### Calculated density of states near the Fermi level and Fermi velocity for crystals that contain gold

Calculated density of states near the Fermi level and Fermi velocity for 8 crystals that contain gold are tabulated here. Method: HISS, program: the unnamed code. Structures were relaxed beforehand with r2SCAN.

| crystal | structure | DOS within 0.2 eV of the Fermi level (states/eV per atom) | mean Fermi velocity (×10⁵ m/s) |
|---|---|---|---|
| TaAu | P4/nmm | 0.75 | 4.10 |
| ZrAu | P4/nmm | 0.41 | 5.50 |
| AuSn | Cmcm | 0.39 | 11.87 |
| TiAu | P4/nmm | 0.36 | 5.86 |
| AuSn | CsCl type | 0.35 | 14.57 |
| AuSn | P2_1/m | 0.33 | 11.96 |
| AuSn | NiAs type | 0.29 | 13.12 |
| AgAu3 | I4/mmm | 0.23 | 15.42 |

Of all entries, TaAu has the highest density of states near the Fermi level at 0.75 states/eV per atom, while AgAu3 has the lowest at 0.23 states/eV per atom. The Fermi velocity tends to fall as the density of states near the Fermi level rises, with some exceptions. The comparison between AuSn (Cmcm) and TiAu breaks the pattern. The density of states near the Fermi level is 0.39 states/eV per atom for AuSn (Cmcm) and 0.36 states/eV per atom for TiAu, but the Fermi velocity of AuSn (Cmcm), 11.87 ×10⁵ m/s, is higher than the 5.86 ×10⁵ m/s found for TiAu.